## The band gap, electron affinity and ionisation energy of films with (11-20) faces compared

In the table that follows, each of 11 films with (11-20) faces is listed with its band gap, electron affinity and ionisation energy, as calculated in Quantum ESPRESSO 7.5 with PBEsol. Before these calculations, the structures were relaxed with PBE, a different method.

<table>
<tr><th>crystal</th><th>crystal structure</th><th>film</th><th>band gap (eV)</th><th>electron affinity (eV)</th><th>ionisation energy (eV)</th></tr>
<tr><td>BaSrF4(11-20)</td><td>R-3m</td><td>6.4 Å</td><td>5.3</td><td>0.95</td><td>6.2</td></tr>
<tr><td>SrPbCl4(11-20)</td><td>R-3m</td><td>10.0 Å</td><td>4.0</td><td>2.84</td><td>6.9</td></tr>
<tr><td>LaYO3(11-20)</td><td>P3m1</td><td>7.6 Å</td><td>2.9</td><td>1.36</td><td>4.2</td></tr>
<tr><td>BeTe(11-20)</td><td>wurtzite</td><td>8.0 Å</td><td>2.4</td><td>3.22</td><td>5.6</td></tr>
<tr><td>AlAs(11-20)</td><td>wurtzite</td><td>4.0 Å</td><td>2.0</td><td>3.76</td><td>5.7</td></tr>
<tr><td>MgZnO2(11-20)</td><td>R3m</td><td>8.2 Å</td><td>1.8</td><td>3.81</td><td>5.6</td></tr>
<tr><td>ScAgS2(11-20)</td><td>R3m</td><td>7.5 Å</td><td>1.7</td><td>4.08</td><td>5.8</td></tr>
<tr><td>Si3Sn(11-20)</td><td>P3m1</td><td>8.1 Å, H-capped</td><td>1.4</td><td>3.31</td><td>4.8</td></tr>
<tr><td>CuAgCl2(11-20)</td><td>P3m1</td><td>7.9 Å</td><td>1.3</td><td>4.20</td><td>5.5</td></tr>
<tr><td>B2SbP(11-20)</td><td>P3m1</td><td>3.5 Å</td><td>0.7</td><td>4.43</td><td>5.2</td></tr>
<tr><td>GeTe(11-20)</td><td>R3m</td><td>8.5 Å</td><td>0.6</td><td>4.16</td><td>4.8</td></tr>
</table>

There is a general tendency for the band gap to be smaller in crystals whose electron affinity is larger, even if not every pair follows it. MgZnO2(11-20) and Si3Sn(11-20) go against this tendency. MgZnO2(11-20) has the larger electron affinity (3.81 eV against 3.31 eV), yet its band gap is larger: 1.8 eV against 1.4 eV. Of all the crystals in the table, B2SbP(11-20) has the largest electron affinity, 4.43 eV, and BaSrF4(11-20) the smallest, 0.95 eV.